Listed below are 17 point defects in crystals that contain nitrogen with their distance to the site's neighbours, change in volume per atom and density of states near the Fermi level. These are calculated values, obtained with PBE in Quantum ESPRESSO.

\begin{tabular}{lrrrrr}
\hline
crystal & crystal structure & defect & mean distance to neighbours (Å) & change in volume (\%) & DOS within 0.4 eV of the Fermi level (states/eV per atom) \\
\hline
TaN & NiAs type & O-doped, cell of 36 atoms & 2.26 & 0.3 & 0.120 \\
TiN & rock salt & 6.25\% S & 2.34 & 3.8 & 0.432 \\
Zr8C3N5 & Cmm2 & 12.5\% Nb & 2.29 & -1.6 & 0.283 \\
HfTi3N4 & P4/mmm & 6.25\% C & 2.11 & 0.3 & 0.403 \\
VN & NiAs type & Al-doped, cell of 36 atoms & 2.05 & 0.4 & 0.552 \\
Zr2Hf5N7 & R-3m & 20\% Pb & 3.12 & 13.8 & 0.215 \\
Sr2N & R-3m & 25\% B & 2.78 & 6.4 & 0.680 \\
Hf2Ti3C2N3 & I4/mmm & 25\% P & 2.34 & 5.9 & 0.394 \\
Zr2AlN & P6\_3/mmc & P-doped, cell of 32 atoms & 2.43 & 2.9 & 0.381 \\
Hf3TiN4 & Pm-3m & Zr-doped, cell of 32 atoms & 2.31 & 1.1 & 0.355 \\
Ti2CN & P-3m1 & 25\% Hf & 2.25 & 5.8 & 0.343 \\
Zr2HfN3 & I4/mmm & P-doped, cell of 30 atoms & 2.45 & 3.5 & 0.333 \\
ZrTi4N5 & Immm & 25\% Bi & 2.40 & 14.5 & 0.396 \\
TaMoN2 & P6\_3/mmc & 25\% O & 2.35 & 2.3 & 0.285 \\
HfN & rock salt & O-doped, cell of 32 atoms & 2.37 & 0.3 & 0.301 \\
HfNbN2 & P-6m2 & 25\% Ta & 2.21 & 0.0 & 0.359 \\
In2AsN & P3m1 & 25\% Si & 2.60 & 6.9 & 0.183 \\
\hline
\end{tabular}

There is a general tendency for the change in volume per atom to be larger where the distance to the site's neighbours is larger. An exception can be seen in O-doped HfN, whose distance to the site's neighbours (2.37 Å) is larger than that of Ti2CN with 25% Hf (2.25 Å), while its change in volume per atom (0.3 %) is smaller than that of Ti2CN with 25% Hf (5.8 %). A further exception concerns Zr8C3N5 with 12.5% Nb and Al-doped VN: Zr8C3N5 with 12.5% Nb has the larger distance to the site's neighbours of the two (2.29 Å against 2.05 Å), yet its change in volume per atom is smaller than that of Al-doped VN (-1.6 % against 0.4 %).